# A table of electron affinity and minimum direct gap for films with (11-20) faces

This table gathers calculated values of electron affinity and minimum direct gap for 8 films with (11-20) faces. The calculations used LDA and were run in GPAW. Structural relaxation was done separately, with PBE.

```
crystal         crystal structure    film  electron affinity (eV)  minimum direct gap (eV)
BN(11-20)                wurtzite   3.8 Å                   4.440                      2.6
AgInTe2(11-20)                R3m   4.7 Å                   4.110                      1.4
GaInAsN(11-20)               P3m1   3.8 Å                   3.967                      1.7
KNaCl2(11-20)                R-3m   8.5 Å                   2.111                      4.2
InSb(11-20)              wurtzite   9.4 Å                   3.943                      0.9
CuAgBr2(11-20)               P3m1   6.3 Å                   4.183                      1.5
TiHgN2(11-20)                P3m1   3.4 Å                   3.181                      1.7
MgZnSeS(11-20)               P3m1  16.1 Å                   4.209                      2.0
```

In this table, the minimum direct gap and the electron affinity show no clear relation.